# Table of crystals that contain palladium with their density of states near the Fermi level and shear modulus

The table below lists the density of states near the Fermi level and shear modulus of 8 crystals that contain palladium, all calculated with r2SCAN in the unnamed code.

```
crystal             DOS within 0.2 eV of the Fermi level (states/eV per atom)  shear modulus (GPa)
PdGe (Pnma)                                                              0.23                52.04
PdPtSn2 (P-3m1)                                                          0.39                39.49
PdSb (NiAs type)                                                         0.42                34.86
LiPd2Ge (Heusler)                                                        0.42                30.25
Cd3Pd (Cu3Au type)                                                       0.29                26.63
LiPd2Sn (Heusler)                                                        0.38                25.66
InAuPd2 (P-3m1)                                                          0.39                24.74
Au3Pd (Cu3Au type)                                                       0.29                19.63
```

Comparing the shear modulus with the density of states near the Fermi level across the table, there is no clear pattern.